Change in volume per atom and distance to the site's neighbours for point defects in crystals that contain indium

We start from a table of 16 point defects in crystals that contain indium. For each one it gives the change in volume per atom and distance to the site's neighbours, as calculated with r2SCAN in the unnamed code.

\begin{tabular}{lrrrr}
\hline
crystal & crystal structure & defect & change in volume (\%) & mean distance to neighbours (Å) \\
\hline
InAg3 & Cu3Au type & Au-doped, cell of 32 atoms & 0.0 & 2.963 \\
InHg & R-3m & 4\% Si, +2.4\% biaxial strain in the (0001) plane & -2.0 & 2.829 \\
Ga3In4AsP6 & Cm & Se-doped, cell of 28 atoms & 2.0 & 2.653 \\
InNi & CsCl type & Sn-doped, cell of 32 atoms & 0.1 & 2.652 \\
AgInTe2 & P-4m2 & Si-doped, cell of 32 atoms & -0.9 & 2.600 \\
AlIn2AsP2 & P3m1 & Ge-doped, cell of 24 atoms & -0.1 & 2.588 \\
Sc2GaInN4 & P3m1 & Se-doped, cell of 32 atoms & 4.9 & 2.554 \\
AlGaIn2P4 & Pm & 12.5\% Si & 1.3 & 2.503 \\
Y2ScInN4 & I-4m2 & Pb-doped, cell of 32 atoms & 1.6 & 2.467 \\
In4CdP4S & R3m & Ge-doped, cell of 40 atoms & -0.5 & 2.439 \\
InP & zinc blende & Au-doped, cell of 32 atoms & -1.1 & 2.430 \\
Sc3InN & Pm-3m & P-doped, cell of 40 atoms & 3.7 & 2.410 \\
Ti2InN & P6\_3/mmc & Hf-doped, cell of 32 atoms & 1.2 & 2.182 \\
LuTa2InO8 & P2 & Zr-doped, cell of 48 atoms & -0.1 & 2.127 \\
InAlN2 & Cm & C-doped, cell of 32 atoms & 0.8 & 2.081 \\
In2CS & P3m1 & Si-doped, +1\% biaxial strain in the (0001) plane, cell of 36 atoms & -0.4 & 1.791 \\
\hline
\end{tabular}

The distance to the site's neighbours does not follow the change in volume per atom in any clear way for these crystals. Of the crystals in the table, Se-doped Sc2GaInN4 has the largest change in volume per atom, 4.9 %, and InHg with 4% Si the smallest, -2.0 %.